### Computed density of states near the Fermi level, mean nearest-neighbour distance and density of crystals that contain tellurium

The density of states near the Fermi level, mean nearest-neighbour distance and density of 9 crystals that contain tellurium were determined by PBE calculations in GPAW and are presented below. Unlike the other columns, the mean atomic mass is determined by the formula alone and not by the calculations.

| crystal | DOS within 0.2 eV of the Fermi level (states/eV per atom) | mean nearest-neighbour distance (Å) | mean atomic mass (u) | density (g/cm³) |
|---|---|---|---|---|
| Ta3Te5Se (Cm) | 0.5 | 2.72 | 140.0 | 9.16 |
| LaCeTa2Te2 (P4mm) | 1.6 | 3.03 | 149.4 | 8.40 |
| NbBiTe2 (P-3m1) | 0.9 | 3.00 | 139.3 | 8.24 |
| Ni2TeSe (P-6m2) | 0.6 | 2.57 | 81.0 | 7.91 |
| MnNiTeSe (P3m1) | 0.5 | 2.62 | 80.1 | 7.09 |
| Cd5Te4Se (C2/m) | 0.3 | 2.94 | 115.1 | 6.93 |
| InAuTeSe (R3m) | 0.2 | 2.72 | 129.6 | 6.69 |
| LiBTe2 (R3m) | 0.3 | 2.34 | 68.2 | 4.77 |
| Na6GeTe (P-6m2) | 0.2 | 2.98 | 42.3 | 2.36 |

Among the crystals considered, Ta3Te5Se has the highest density (9.16 g/cm³), while Na6GeTe has the lowest (2.36 g/cm³). Crystals with a higher density tend to have a higher mean atomic mass. One departure from the trend concerns Ni2TeSe and InAuTeSe: the density of Ni2TeSe is higher (7.91 g/cm³ versus 6.69 g/cm³), yet its mean atomic mass (81.0 u) is lower than that of InAuTeSe (129.6 u). Density depends on both mean atomic mass and volume per atom. In the case of InAuTeSe and Ni2TeSe, the heavier atoms of InAuTeSe are more than offset by its volume per atom of 32.15 Å³, compared with 17.00 Å³ for Ni2TeSe, so that InAuTeSe is the less dense of the two. A slight overestimation of volume is typical of PBE, which leads to densities marginally below measured values.